The bulk modulus, band gap, elastic constant C11 and elastic constant C33 shown below were not measured but calculated, with PBEsol in the unnamed code, for 11 crystals that contain zinc. It is common for PBEsol to underestimate band gaps, so the values here are usually smaller than measured ones.

| crystal | bulk modulus (GPa) | band gap (eV) | C11 (GPa) | C33 (GPa) |
|---|---|---|---|---|
| Zn2Cd2TeS3 (R3m) | 58.6 | 0.00 | 86 | 114.0 |
| La2Zn (I4/mcm) | 43.3 | 0.00 | 72 | 62.1 |
| ZnHgTeS (P4/mmm) | 71.6 | 0.00 | 102 | 126.7 |
| Zn6Te3SeS2 (P31m) | 58.6 | 0.32 | 95 | 117.1 |
| ZnCd3Te4 (P3m1) | 42.5 | 0.66 | 63 | 78.3 |
| ZnCdSe2 (P-4m2) | 58.0 | 0.73 | 91 | 77.3 |
| Mg2Zn2HgSe5 (I-4m2) | 54.5 | 0.89 | 86 | 71.0 |
| ZnSnO3 (R3c) | 183.2 | 1.25 | 314 | 249.5 |
| ZnAl4As4Se (R3m) | 70.3 | 1.37 | 127 | 135.2 |
| Sc3ZnGaCdO8 (R3m) | 159.0 | 2.67 | 262 | 251.2 |
| HfZnO3 (R-3) | 168.8 | 3.89 | 299 | 222.4 |

There is a clear trend between the band gap and the elastic constant C11. On the whole, the crystals with a larger band gap also show a higher elastic constant C11. We should not expect the rule to hold for every pair. For Mg2Zn2HgSe5 and ZnHgTeS, the band gap values are 0.89 eV and 0.00 eV, so Mg2Zn2HgSe5 has the larger one, but the elastic constant C11 values are 86 GPa and 102 GPa, and the elastic constant C11 of Mg2Zn2HgSe5 is lower. Averaged over the 3 crystals that contain oxygen, the band gap is 2.60 eV. For all the other crystals, the average is 0.50 eV.